## Computed maximum atomic spin moment and band gap for a set of crystals of space group R-3 that contain oxygen

For 8 crystals of space group R-3 that contain oxygen, we report the maximum atomic spin moment and band gap as obtained from calculations with HSE06, run in the unnamed plane-wave code. The crystal structures used here had already been relaxed with PBE before these calculations were run. The mean atomic mass listed here follows from the formula and is therefore independent of the calculations.

| crystal | max. spin moment of an atom (μB) | band gap (eV) | mean atomic mass (u) |
|---|---|---|---|
| IrMo3O8 | 1.1 | 0.00 | 51 |
| VMnB2O6 | 4.0 | 0.00 | 22 |
| MgMnO3 | 2.7 | 3.79 | 25 |
| CuSnO3 | 0.7 | 0.00 | 46 |
| MnNiO3 | 2.6 | 3.06 | 32 |
| HfNiO3 | 1.7 | 4.97 | 57 |
| MnSnO3 | 4.2 | 2.14 | 44 |
| La2AlFeO6 | 4.1 | 3.72 | 46 |

In this table, the maximum atomic spin moment and the band gap show no clear relation to each other.